**Volume per atom, effective hole mass, minimum direct gap and density for a set of crystals of space group R3m that contain oxygen**

Below are the volume per atom, effective hole mass, minimum direct gap and density of 9 crystals of space group R3m that contain oxygen. All values come from r2SCAN calculations run in GPAW.

| crystal | volume per atom (Å³) | hole mass (mₑ) | minimum direct gap (eV) | density (g/cm³) |
|---|---|---|---|---|
| HfTiPb2O6 | 13.382 | 0.7 | 3.13 | 9.1 |
| Tl3AsO3 | 20.975 | 1.0 | 2.21 | 8.3 |
| NaGeNO | 17.692 | 1.4 | 0.88 | 2.9 |
| AlBiO3 | 11.320 | 1.4 | 3.56 | 8.3 |
| CaZnO2 | 14.598 | 1.5 | 2.04 | 3.9 |
| NaNbO3 | 12.410 | 1.6 | 4.14 | 4.4 |
| NaCNO | 13.926 | 2.4 | 5.18 | 1.9 |
| KClO3 | 16.074 | 2.5 | 5.44 | 2.5 |
| KNO3 | 14.993 | 3.5 | 3.56 | 2.2 |

- Ranked by effective hole mass, KNO3 stands at the top with 3.5 mₑ and HfTiPb2O6 at the bottom with 0.7 mₑ.
- As a rule, a larger effective hole mass goes along with a lower density in this table.
- The trend does not hold for NaNbO3 and NaGeNO. Although NaNbO3 has the larger effective hole mass (1.6 mₑ against 1.4 mₑ), its density is higher: 4.4 g/cm³ against 2.9 g/cm³.